**Comparing effective hole mass and effective electron mass across crystals that contain aluminium**

For 6 crystals that contain aluminium, we worked out the effective hole mass and effective electron mass. The method was LDA, and the program was CP2K. The table shows the values. The relaxation of the structures was done beforehand, with r2SCAN.

```
crystal    structure  hole mass (mₑ)  electron mass (mₑ)
LaAl2BiO6   P4_2/mcm             1.2                0.43
AlHO2           Pa-3             1.1                0.38
LaScAl2O6     P4/mmm             0.7                0.64
Al5GaN6         P31m             0.7                0.30
ScAlIn2N4       C2/m             0.5                0.19
Al8SbAs7          Pm             0.3                0.14
```

LaScAl2O6 has the largest effective electron mass in the table, at 0.64 mₑ. Al8SbAs7 has the smallest effective electron mass, at 0.14 mₑ. Crystals with a larger effective electron mass mostly have a larger effective hole mass as well. This is a trend, not a strict rule. LaScAl2O6 and AlHO2 go against this trend. The effective electron mass of LaScAl2O6 is larger (0.64 mₑ against 0.38 mₑ). But its effective hole mass is smaller (0.7 mₑ against 1.1 mₑ). We split the table into two groups. The 3 crystals that contain oxygen have a mean effective electron mass of 0.48 mₑ. The others average 0.21 mₑ.